# Computed band gaps of crystals that contain titanium

For 13 crystals that contain titanium, the band gaps were computed at the PBEsol level with Quantum ESPRESSO 7.5. The values are given in the table. Prior to these calculations, the structures were relaxed with PBE. Unlike the other columns, the mean atomic mass was derived from the formula rather than calculated.

| crystal | mean atomic mass (u) | band gap (eV) |
|---|---|---|
| TiSi2N4 (I-42d) | 22.9 | 2.040 |
| HfTiO4 (F-43m) | 48.4 | 4.016 |
| SrTiO3 (cubic perovskite) | 36.7 | 1.782 |
| Ti2TaNiSi4 (Pm) | 56.0 | 0.000 |
| Zr2TiPdSi4 (Pm) | 56.1 | 0.000 |
| Ti2AlN (P6_3/mmc) | 34.2 | 0.000 |
| ZrTiO4 (P-4m2) | 33.8 | 2.355 |
| LaTi2AuO6 (P4/mmm) | 52.8 | 0.905 |
| Ba2TiNbO6 (P4/mmm) | 51.1 | 0.000 |
| BaSr2Ti3O9 (P-3m1) | 40.0 | 1.755 |
| Ti4Co5Pt (P4/mmm) | 68.1 | 0.000 |
| BaTiO3 (cubic perovskite) | 46.6 | 1.711 |
| Ti3TlN (Pm-3m) | 72.4 | 0.000 |

A close match in mean atomic mass between Ti2AlN (34.2 u) and ZrTiO4 (33.8 u) was not reflected in the band gap, which was 0.000 eV and 2.355 eV, respectively. The band gap tended to fall as the mean atomic mass rose. The comparison of HfTiO4 with Ti2AlN ran counter to this: a mean atomic mass of 48.4 u against 34.2 u came with a band gap of 4.016 eV against 0.000 eV, so the band gap of HfTiO4 was larger. The 7 crystals that contain oxygen had a mean band gap of 1.789 eV, compared with 0.340 eV for the others.

Band gaps calculated with PBEsol are usually smaller than measured ones. The calculations did not show that all of the crystals can be prepared. Some of them exist only on paper.